The table lists density of states near the Fermi level, mean nearest-neighbour distance, band gap and work function for 7 films that contain nitrogen. All values were calculated with r2SCAN+rVV10 in the unnamed code.

```
crystal        crystal structure    film  DOS within 0.2 eV of the Fermi level (states/eV per atom)  mean nearest-neighbour distance (Å)  band gap (eV)  work function (eV)
WMoN2(11-20)                P3m1   4.4 Å                                                      0.382                               1.9600            0.0                 3.6
ZrTi5N6(100)                C2/m   6.4 Å                                                      0.363                               2.0911            0.0                 2.9
ZrHfTiN3(010)               Imm2   6.7 Å                                                      0.325                               2.1522            0.0                 2.4
NbN(10-10)             NiAs type  10.3 Å                                                      0.414                               2.1669            0.0                 3.9
RuWN(100)                 P4/nmm   7.0 Å                                                      0.613                               2.1791            0.0                 4.7
V8N(100)                P4_2/mnm  17.2 Å                                                      0.994                               2.1945            0.0                 4.9
MgSc2N(10-10)           P6_3/mmc   8.3 Å                                                      0.902                               2.3816            0.0                 3.2
```

The density of states near the Fermi level and the mean nearest-neighbour distance mostly rise together. Where the density of states near the Fermi level is higher, the mean nearest-neighbour distance is usually larger too. Compare WMoN2(11-20) with ZrHfTiN3(010). The density of states near the Fermi level is 0.382 states/eV per atom for WMoN2(11-20) and 0.325 states/eV per atom for ZrHfTiN3(010), so it is higher for WMoN2(11-20). The mean nearest-neighbour distance is 1.9600 Å for WMoN2(11-20) and 2.1522 Å for ZrHfTiN3(010), which is smaller for WMoN2(11-20).